The table lists the Debye temperature, Poisson's ratio, lattice parameter a and shear modulus of 9 crystals of space group P4/nmm that contain nitrogen, as calculated with MACE-MPA-0 in MACE.

```
crystal,elastic Debye temperature (K),Poisson's ratio,a (Å),shear modulus (GPa)
TiCrN2,646.6,0.291,2.950,96.32
HfTaN,287.1,0.356,3.083,62.19
CrWN,363.2,0.359,2.962,73.19
TiVN,681.1,0.264,3.035,118.81
TaCrN,470.7,0.301,3.035,122.51
NbCr2WN2,468.1,0.337,3.030,99.90
YScN2,720.0,0.195,3.358,136.34
ScInN2,574.7,0.243,3.276,102.32
HfTiN2,561.8,0.278,3.124,137.16
```

Of all entries, YScN2 has the largest lattice parameter a, at 3.358 Å, while TiCrN2 has the smallest, at 2.950 Å. Where the lattice parameter a is larger, the Poisson's ratio is mostly lower. This tendency is not followed by HfTaN and TiCrN2. Although HfTaN has the larger lattice parameter a (3.083 Å, compared with 2.950 Å for TiCrN2), its Poisson's ratio of 0.356 is higher than the 0.291 of TiCrN2.